## Calculated maximum gap near the Fermi level and maximum atomic spin moment of point defects in crystals that contain sulfur

The maximum gap near the Fermi level and maximum atomic spin moment listed here for 7 point defects in crystals that contain sulfur are calculated values (LDA, GPAW).

```
crystal   crystal structure                                                                defect  max. gap near the Fermi level (eV)  max. spin moment of an atom (μB)
W2MoS6                    –                W-on-S antisite (next to 3 W), sheet, cell of 27 atoms                                 0.7                             0.904
K2PtS2                 Immm                                            Cu-doped, cell of 35 atoms                                 0.7                             0.316
WS2                       –                              W-on-S antisite, sheet, cell of 36 atoms                                 0.9                             1.134
S                    P3_121  As-doped, +1.5% biaxial strain in the (0001) plane, cell of 24 atoms                                 1.0                             0.210
Li3PSeS3                 Cm                                            Cl-doped, cell of 64 atoms                                 1.1                             0.217
ZrS2                      –                                    S vacancy, sheet, cell of 35 atoms                                 1.2                             0.004
Na2SO4                 Fddd                                                                 25% V                                 4.0                             0.121
```

On the whole, the maximum atomic spin moment is smaller for crystals whose maximum gap near the Fermi level is larger. The tendency fails for the W-on-S antisite in WS2 compared with Cu-doped K2PtS2. Its maximum gap near the Fermi level is larger (0.9 eV against 0.7 eV), but its maximum atomic spin moment is larger (1.134 μB against 0.316 μB).